The numbers below are calculated, not measured. They give density and mean nearest-neighbour distance for 18 crystals that contain molybdenum, from PBEsol runs in GPAW. I didn't calculate the mean atomic mass. It's taken from the formula of each crystal.

| crystal | structure | density (g/cm³) | mean atomic mass (u) | mean nearest-neighbour distance (Å) |
|---|---|---|---|---|
| W2Mo | Fmmm | 16.48 | 154.54 | 2.7206 |
| Ta2CrMoP4 | P3m1 | 9.19 | 79.22 | 2.4249 |
| TaWMo4P6 | Pmm2 | 8.98 | 77.87 | 2.4443 |
| Zn3Mo | P6_3/mmc | 8.73 | 73.02 | 2.6732 |
| Mo2Si | P-31m | 7.04 | 73.33 | 2.4019 |
| W3Mo | P2/m | 17.22 | 161.87 | 2.7225 |
| InMo3Te3 | P6_3/m | 7.66 | 112.21 | 2.8206 |
| ZrMoN2 | P-6 | 7.81 | 53.80 | 2.0846 |
| CoPtMo2 | I4/mmm | 13.46 | 111.48 | 2.6392 |
| MoPbO4 | I4_1/a | 6.95 | 61.19 | 1.9067 |
| ZrTi2MoSi4 | Pmmm | 5.45 | 49.41 | 2.5749 |
| NiMo2 | fluorite | 9.06 | 83.53 | 2.4620 |
| TiTaAlMo | F-43m | 9.12 | 87.94 | 2.7505 |
| NbWMo2Ge8 | Pmmm | 9.61 | 87.47 | 2.6853 |
| MoSe3 | Imma | 6.26 | 83.22 | 2.4673 |
| TiAl4Mo | P2/c | 4.51 | 41.96 | 2.7070 |
| WMoSi2Ge2 | Amm2 | 9.43 | 80.20 | 2.6232 |
| AuMo | CsCl type | 14.86 | 146.46 | 2.7703 |

For density, W3Mo is at the top with 17.22 g/cm³. TiAl4Mo is at the bottom with 4.51 g/cm³. Density and mean atomic mass tend to go together. Where the density is higher, the mean atomic mass is usually higher too. Ta2CrMoP4 and InMo3Te3 go against this. Ta2CrMoP4 has the higher density of the two (9.19 g/cm³ against 7.66 g/cm³), but its mean atomic mass is lower: 79.22 u against 112.21 u. The atoms of InMo3Te3 are heavier, but InMo3Te3 is still less dense than Ta2CrMoP4. Each atom takes more room, 24.33 Å³ against 14.32 Å³. That explains it.

The calculations say nothing about whether each crystal can be made. Some of them exist only on paper.